This table holds 7 crystals of space group P2_1 that contain sulfur. The formation energy, lattice parameter a and effective electron mass shown for each were calculated with r2SCAN in VASP.

```
crystal,formation energy (eV/atom),a (Å),electron mass (mₑ)
MgCd2Se2S,-1.02,7.32,0.173
NaAgGeS3,-0.64,7.18,0.318
LiAgGeS3,-0.68,6.77,0.382
Ba2SnPbS4,-1.53,6.19,0.384
In4TeS3,-0.60,6.38,0.439
ZrSnTeS3,-0.80,6.23,1.026
Rb2B2SeS5,-0.84,5.84,1.585
```

No crystal in the table has a lattice parameter a above that of MgCd2Se2S (7.32 Å) or below that of Rb2B2SeS5 (5.84 Å). Crystals with a larger effective electron mass mostly have a smaller lattice parameter a. There are exceptions, such as In4TeS3 and Ba2SnPbS4: In4TeS3 has the larger effective electron mass (0.439 mₑ against 0.384 mₑ), yet its lattice parameter a is larger (6.38 Å against 6.19 Å).